### Band gaps for crystals that contain zinc

Here are band gaps for 10 crystals that contain zinc. The calculations used RPBE and were carried out in SIESTA. The input structures had been relaxed with PBEsol. The mean atomic mass follows directly from the formula of each crystal.

```
crystal              band gap (eV)  mean atomic mass (u)
ZnN2O6 (Pa-3)                 3.44                    21
ZnSiN2 (R-3m)                 2.63                    30
MgZnO2 (P3m1)                 2.54                    30
Ti3Zn2O8 (R-3m)               2.02                    31
MgZn3Si2Sn2O12 (R3)           2.81                    35
ZnCuO2 (P3m1)                 0.00                    40
ZnCr2S4 (spinel)              0.18                    43
Zn4Cd3CuO8 (Cm)               0.00                    49
Zn4TeSe2S (C2/m)              0.00                    72
ZnPt3 (Cu3Au type)            0.00                   163
```

A higher mean atomic mass tends to go with a smaller band gap. Compare MgZn3Si2Sn2O12 with MgZnO2. The mean atomic mass of MgZn3Si2Sn2O12, 35 u, is higher than the 30 u of MgZnO2. The band gap of MgZn3Si2Sn2O12, 2.81 eV, is larger than the 2.54 eV of MgZnO2. This goes against the tendency.